For 15 crystals that contain lead, we calculated the density, volume per atom and density of states near the Fermi level with PBE in VASP 6.6.1, and the results are collected below.

```json
[
  {"crystal": "Ge7Pb", "structure": "P3m1", "density (g/cm³)": 5.71, "volume per atom (Å³)": 26.036, "DOS within 0.2 eV of the Fermi level (states/eV per atom)": 0.150},
  {"crystal": "Si3Pb", "structure": "P3m1", "density (g/cm³)": 4.84, "volume per atom (Å³)": 24.988, "DOS within 0.2 eV of the Fermi level (states/eV per atom)": 0.177},
  {"crystal": "MgAg2Pb", "structure": "P6_3/mmc", "density (g/cm³)": 7.98, "volume per atom (Å³)": 23.257, "DOS within 0.2 eV of the Fermi level (states/eV per atom)": 0.297},
  {"crystal": "Li3Pb", "structure": "Fm-3m", "density (g/cm³)": 4.98, "volume per atom (Å³)": 18.990, "DOS within 0.2 eV of the Fermi level (states/eV per atom)": 0.327},
  {"crystal": "HfTi2PbO6", "structure": "P4/mmm", "density (g/cm³)": 8.15, "volume per atom (Å³)": 11.759, "DOS within 0.2 eV of the Fermi level (states/eV per atom)": 0.332},
  {"crystal": "GePbAsN", "structure": "P3m1", "density (g/cm³)": 7.73, "volume per atom (Å³)": 19.806, "DOS within 0.2 eV of the Fermi level (states/eV per atom)": 0.333},
  {"crystal": "Ge2Pb5C", "structure": "Pm", "density (g/cm³)": 8.55, "volume per atom (Å³)": 28.973, "DOS within 0.2 eV of the Fermi level (states/eV per atom)": 0.410},
  {"crystal": "ZrPbBiN", "structure": "P3m1", "density (g/cm³)": 8.60, "volume per atom (Å³)": 25.182, "DOS within 0.2 eV of the Fermi level (states/eV per atom)": 0.413},
  {"crystal": "Ag2Pb3", "structure": "P-3m1", "density (g/cm³)": 10.01, "volume per atom (Å³)": 27.782, "DOS within 0.2 eV of the Fermi level (states/eV per atom)": 0.493},
  {"crystal": "CdOs4PbB4", "structure": "Cmmm", "density (g/cm³)": 14.39, "volume per atom (Å³)": 12.969, "DOS within 0.2 eV of the Fermi level (states/eV per atom)": 0.534},
  {"crystal": "TlPb2", "structure": "P6/mmm", "density (g/cm³)": 10.69, "volume per atom (Å³)": 32.030, "DOS within 0.2 eV of the Fermi level (states/eV per atom)": 0.543},
  {"crystal": "Pd5SnPb", "structure": "R3m", "density (g/cm³)": 11.04, "volume per atom (Å³)": 18.435, "DOS within 0.2 eV of the Fermi level (states/eV per atom)": 0.554},
  {"crystal": "Pb5As", "structure": "R32", "density (g/cm³)": 10.39, "volume per atom (Å³)": 29.587, "DOS within 0.2 eV of the Fermi level (states/eV per atom)": 0.557},
  {"crystal": "Mo6SnPb", "structure": "Pm-3", "density (g/cm³)": 10.96, "volume per atom (Å³)": 17.077, "DOS within 0.2 eV of the Fermi level (states/eV per atom)": 0.620},
  {"crystal": "CrPb", "structure": "NiAs type", "density (g/cm³)": 9.15, "volume per atom (Å³)": 23.525, "DOS within 0.2 eV of the Fermi level (states/eV per atom)": 0.812}
]
```

The density and the density of states near the Fermi level go roughly together in this table, in that a higher density usually comes with a higher density of states near the Fermi level. Comparing CdOs4PbB4 and CrPb shows an exception. The density is higher for CdOs4PbB4 (14.39 g/cm³) than for CrPb (9.15 g/cm³). The density of states near the Fermi level, however, is lower for CdOs4PbB4 (0.534 states/eV per atom) than for CrPb (0.812 states/eV per atom). Averaged over the 3 entries that contain germanium, the density of states near the Fermi level comes to 0.298 states/eV per atom, against 0.472 states/eV per atom for the remaining crystals. CrPb has the highest density of states near the Fermi level in the table, at 0.812 states/eV per atom, while Ge7Pb has the lowest density of states near the Fermi level, at 0.150 states/eV per atom.